This entry collects 9 point defects in crystals that contain silicon. For each one I list the defect formation energy and maximum shift of a host atom, calculated in MACE at the MACE-MPA-0 level.

| crystal | crystal structure | defect | defect formation energy (eV) | max. shift of a host atom (Å) |
|---|---|---|---|---|
| Zr2HfSiO8 | Cmm2 | Hf-on-Zr antisite (site 1 of 2), cell of 24 atoms | -0.596 | 0.03 |
| Be2SiGeAs4 | I-4 | Si-on-Be antisite (site 2 of 2), cell of 40 atoms | 0.890 | 0.13 |
| Si4Ge3C | P-43m | Si-on-C antisite, cell of 32 atoms | -1.012 | 0.34 |
| Si3Ge3N8 | P-6 | N-on-Ge antisite, cell of 28 atoms | 7.457 | 0.35 |
| Si3Sn2 | R3m | Si vacancy (site 2 of 6), cell of 29 atoms | 1.086 | 0.44 |
| Si | R-3 | Si vacancy (site 1 of 2), cell of 31 atoms | 0.936 | 0.64 |
| Si10GeSn | Cm | Si vacancy (site 2 of 6), cell of 35 atoms | 1.794 | 0.66 |
| SiC | P3m1 | C interstitial, cell of 41 atoms | 5.438 | 0.68 |
| Si3Sn | P3m1 | Sn vacancy, cell of 35 atoms | 2.134 | 0.69 |

The maximum shift of a host atom and the defect formation energy tend to rise together in this table, although a few rows break the pattern. The Si vacancy in Si10GeSn and the N-on-Ge antisite in Si3Ge3N8 do not fit the trend: maximum shift of a host atom 0.66 Å against 0.35 Å, yet defect formation energy 1.794 eV against 7.457 eV, so the defect formation energy of the Si vacancy in Si10GeSn is lower. The defect formation energy runs from -1.012 eV for the Si-on-C antisite in Si4Ge3C up to 7.457 eV for the N-on-Ge antisite in Si3Ge3N8.

All defects are neutral, and the energies are for atoms exchanged with the pure elements.